## Computed distance to the site's neighbours and change in volume per atom of selected point defects in crystals that contain antimony

The distance to the site's neighbours and change in volume per atom in this table were calculated for 8 point defects in crystals that contain antimony with PET-MAD-S 1.6. The calculations were run in UPET 0.3.1.

| crystal | crystal structure | defect | mean distance to neighbours (Å) | change in volume (%) |
|---|---|---|---|---|
| NiCuSb2 | P-3m1 | 25% Al | 2.720 | 4.34 |
| AlB2Sb3 | Imm2 | Zn-doped, cell of 30 atoms | 2.546 | 2.79 |
| AlGa2SbAs2 | P3m1 | Sn-doped, cell of 24 atoms | 2.689 | 2.26 |
| Ge2BiSb3Te8 | P1 | Sn-doped, cell of 28 atoms | 3.113 | 0.70 |
| Ti2CuSb3 | P-4m2 | Sn-doped, cell of 24 atoms | 2.920 | 0.29 |
| Mo3Sb7 | Im-3m | 3.57% As | 2.745 | −0.77 |
| Cu2BiSb | P-6m2 | 25% Cd, −2% biaxial strain in the (0001) plane | 2.741 | −1.67 |
| Ga4SnSb2Te | I-42m | P-doped, cell of 32 atoms | 2.437 | −2.98 |

At 4.34 %, the change in volume per atom of NiCuSb2 with 25% Al is the largest listed here. The smallest value, −2.98 %, is that of P-doped Ga4SnSb2Te. The distance to the site's neighbours does not follow the change in volume per atom in any clear way here.